Crystals of space group F-43m and their volume per atom, formation energy and density of states near the Fermi level

Table entries give the volume per atom, formation energy and density of states near the Fermi level for 10 crystals of space group F-43m. These values come from TPSS calculations carried out in VASP. The column of mean atomic masses is derived from the formula, not from the calculations.

```
crystal,volume per atom (Å³),mean atomic mass (u),formation energy (eV/atom),DOS within 0.2 eV of the Fermi level (states/eV per atom)
KCaNbWO6,12.82,45.19,-2.42,0.24
KNbCdWO6,12.79,52.42,-1.96,0.29
CsRbAgAuCl6,27.60,73.59,-1.02,0.25
TiTaIrMo,15.67,129.25,-0.58,0.30
ZrTiIrMo,16.42,106.82,-0.54,0.85
TiVIrMo,14.41,96.74,-0.53,0.39
LiGaInPt,16.20,96.64,-0.51,0.23
LiGaCdPt,15.85,96.04,-0.47,0.29
LiGaAgPt,15.13,94.90,-0.40,0.33
TiIrWMo,15.18,129.97,-0.31,0.76
```

The table shows a tendency for the density of states near the Fermi level to grow as the mean atomic mass grows. The tendency does not hold for LiGaInPt and KNbCdWO6. Of the two, LiGaInPt has the higher mean atomic mass, at 96.64 u compared with 52.42 u. Its density of states near the Fermi level, however, is lower: 0.23 states/eV per atom compared with 0.29 states/eV per atom. With mean atomic masses of 129.25 u and 129.97 u, TiTaIrMo and TiIrWMo are close in mean atomic mass. In density of states near the Fermi level they are far apart, at 0.30 states/eV per atom and 0.76 states/eV per atom. The density of states near the Fermi level ranges from 0.23 states/eV per atom for LiGaInPt to 0.85 states/eV per atom for ZrTiIrMo. The mean density of states near the Fermi level is 0.57 states/eV per atom for the 4 crystals that contain molybdenum. It is 0.27 states/eV per atom for all other crystals in the table.